## Ionisation energy, mean nearest-neighbour distance and band gap of films with (11-20) faces

Here we look at 7 films with (11-20) faces. Their ionisation energy, mean nearest-neighbour distance and band gap were calculated with PBE, using GPAW, and are given in the table.

| crystal | crystal structure | film | ionisation energy (eV) | mean nearest-neighbour distance (Å) | band gap (eV) |
|---|---|---|---|---|---|
| GaIn2As3(11-20) | P3m1 | 8.5 Å | 4.9 | 2.57 | 0.88 |
| Ga2AsP(11-20) | R3m | 7.8 Å | 5.2 | 2.40 | 1.22 |
| Ba2AgAuBi2(11-20) | P-6m2 | 10.0 Å | 3.6 | 3.02 | 0.34 |
| In4SbAsP2(11-20) | – | 9 Å, As at the surface | 5.0 | 2.63 | 0.83 |
| MgZnSeS(11-20) | P3m1 | 6.1 Å | 6.0 | 2.37 | 2.66 |
| AlAs(11-20) | wurtzite | 16.2 Å | 5.3 | 2.46 | 1.52 |
| CsKBr2(11-20) | R-3m | 7.5 Å | 5.2 | 3.38 | 3.53 |

MgZnSeS(11-20) comes out with the highest ionisation energy in the table, 6.0 eV, while Ba2AgAuBi2(11-20) has the lowest, 3.6 eV. When we compare the band gap with the ionisation energy, we see that a larger band gap usually comes with a higher ionisation energy. One case that goes against this is CsKBr2(11-20) compared with AlAs(11-20). With a band gap of 3.53 eV against 1.52 eV, CsKBr2(11-20) has the larger band gap, but its ionisation energy of 5.2 eV is lower than the 5.3 eV of AlAs(11-20).